Crystals of space group Cm that contain nitrogen compared by electronic permittivity and volume per atom

Values for electronic permittivity and volume per atom of 8 crystals of space group Cm that contain nitrogen come from r2SCAN calculations run in the unnamed plane-wave code.

| crystal | electronic relative permittivity | volume per atom (Å³) |
|---|---|---|
| CuAg2Se3C3N3 | 3.8 | 23.341 |
| CuAg2Se2C3SN3 | 3.8 | 22.239 |
| CuAg2C3S3N3 | 3.7 | 20.525 |
| ScInN2 | 6.2 | 14.911 |
| InAlN2 | 5.6 | 12.817 |
| Y2ScGaN4 | 8.2 | 12.809 |
| Sc3AlInN5 | 8.0 | 11.041 |
| B2AsN | 7.8 | 9.436 |

The electronic permittivity and the volume per atom tend to move in opposite directions: higher electronic permittivity, smaller volume per atom. Compare Y2ScGaN4 and B2AsN: the electronic permittivity of Y2ScGaN4 is higher (8.2 against 7.8), while its volume per atom is larger (12.809 Å³ against 9.436 Å³). The largest volume per atom belongs to CuAg2Se3C3N3 (23.341 Å³) and the smallest to B2AsN (9.436 Å³).